Using UPET 0.3.1 at the PET-OMat-S level, we obtain the bulk modulus, transverse speed of sound and minimum optical phonon frequency of 10 crystals that contain cobalt, listed in the table.

| crystal | structure | bulk modulus (GPa) | transverse speed of sound (km/s) | min. optical phonon at Γ (cm⁻¹) |
|---|---|---|---|---|
| Fe3Co5 | Pmm2 | 278 | 3.8 | 143 |
| Co2RhRu | C2/m | 180 | 3.4 | 126 |
| Co4Ni2Ru | Cm | 177 | 3.2 | 123 |
| TaCo6W | P4/mmm | 234 | 3.2 | 121 |
| MnCo2Ni4Pt | Pmm2 | 170 | 2.8 | 117 |
| Co2NiPt | Pmmm | 180 | 2.7 | 113 |
| Co5NiRu2 | P4/mmm | 177 | 3.3 | 81 |
| Fe3Co4Pt | P4/mmm | 190 | 2.6 | 74 |
| CoPdPt | P3m1 | 187 | 2.4 | 74 |
| Co2WMo | Cmmm | 254 | 3.0 | 71 |

Among the crystals, Fe3Co5 reaches the highest transverse speed of sound with 3.8 km/s, while CoPdPt shows the lowest transverse speed of sound with 2.4 km/s. Sorting by transverse speed of sound, we find that the minimum optical phonon frequency mostly rises along with it. Co5NiRu2 departs from this tendency. Its transverse speed of sound is higher than that of MnCo2Ni4Pt (3.3 km/s against 2.8 km/s), but its minimum optical phonon frequency is lower (81 cm⁻¹ against 117 cm⁻¹). For the 4 crystals that contain platinum, the mean transverse speed of sound is 2.6 km/s, compared with 3.3 km/s for the rest.